The mean nearest-neighbour distance, Debye temperature, longitudinal speed of sound and shear modulus shown here were obtained from PBE calculations in VASP for 14 crystals that contain magnesium.

| crystal | structure | mean nearest-neighbour distance (Å) | elastic Debye temperature (K) | longitudinal speed of sound (km/s) | shear modulus (GPa) |
|---|---|---|---|---|---|
| MgHgSe2 | P-4m2 | 2.63 | 178.74 | 3.38 | 15 |
| MgPb2Se3 | P-3m1 | 2.95 | 214.69 | 3.52 | 26 |
| MgTe | P6_422 | 2.84 | 192.64 | 3.70 | 13 |
| MgZn2HgSe4 | Pmm2 | 2.53 | 216.69 | 3.78 | 20 |
| LiMg2Hg | Heusler | 2.94 | 274.72 | 3.82 | 27 |
| Mg3As2 | P-3m1 | 2.69 | 308.98 | 4.95 | 23 |
| Mg4Se3S | Pm-3m | 2.72 | 412.70 | 5.69 | 44 |
| MgS2 | R-3m | 2.27 | 351.28 | 6.00 | 20 |
| MgCuP | Pnma | 2.47 | 444.85 | 6.00 | 48 |
| MgAl | WC type | 3.01 | 388.91 | 6.07 | 22 |
| MgCdO2 | P4/mmm | 2.29 | 485.22 | 6.19 | 65 |
| Mg3SeO2 | P-3m1 | 2.31 | 486.71 | 6.47 | 46 |
| Mg4CdO5 | Immm | 2.12 | 669.86 | 7.62 | 90 |
| MgScB4 | Immm | 2.02 | 1077.03 | 10.98 | 158 |

At the top end, the shear modulus of MgScB4 was 158 GPa. At the bottom end was MgTe, with a shear modulus of 13 GPa. When the crystals were compared, those with a higher Debye temperature mostly also had a higher shear modulus.

This did not hold for MgS2 and MgPb2Se3. The Debye temperature of MgS2 was higher, 351.28 K against 214.69 K, yet its shear modulus was lower, 20 GPa against 26 GPa. MgAl and LiMg2Hg likewise went against the tendency. In our results MgAl showed the higher Debye temperature (388.91 K versus 274.72 K) together with a lower shear modulus (22 GPa versus 27 GPa).